This table gives calculated values of the shear modulus and maximum zone-centre phonon frequency without LO shift for 9 crystals that contain zinc. The calculations were carried out with PET-OMat-S in UPET.

| crystal | shear modulus (GPa) | max. phonon at Γ, no LO shift (cm⁻¹) |
|---|---|---|
| ZnRuB4 (Pmm2) | 78 | 771.12 |
| MnZnNiO4 (Imma) | 68 | 640.36 |
| TaMnZn (Ama2) | 68 | 363.89 |
| Mn3ZnAl5Cu3 (P4mm) | 65 | 321.29 |
| ZnS (zinc blende) | 34 | 259.55 |
| ZnCdCu2O4 (Cm) | 21 | 504.40 |
| MgZn2Hg2Te5 (I-4m2) | 16 | 267.23 |
| MgZnHgTe3 (Imm2) | 15 | 259.17 |
| ZnRhP2 (R3m) | 5 | 354.13 |

A higher maximum zone-centre phonon frequency without LO shift usually goes together with a higher shear modulus in this table. The comparison of ZnRhP2 with ZnS runs against this pattern. Although ZnRhP2 has a higher maximum zone-centre phonon frequency without LO shift (354.13 cm⁻¹ versus 259.55 cm⁻¹), its shear modulus of 5 GPa is lower than that of ZnS (34 GPa).

ZnCdCu2O4 and Mn3ZnAl5Cu3 also do not follow the tendency. Of the two, ZnCdCu2O4 has the higher maximum zone-centre phonon frequency without LO shift, 504.40 cm⁻¹ against 321.29 cm⁻¹. Its shear modulus, however, is lower, at 21 GPa against 65 GPa for Mn3ZnAl5Cu3. If the table is divided into the 3 crystals that contain manganese and the others, the mean shear modulus of the two groups is 67 GPa and 28 GPa respectively.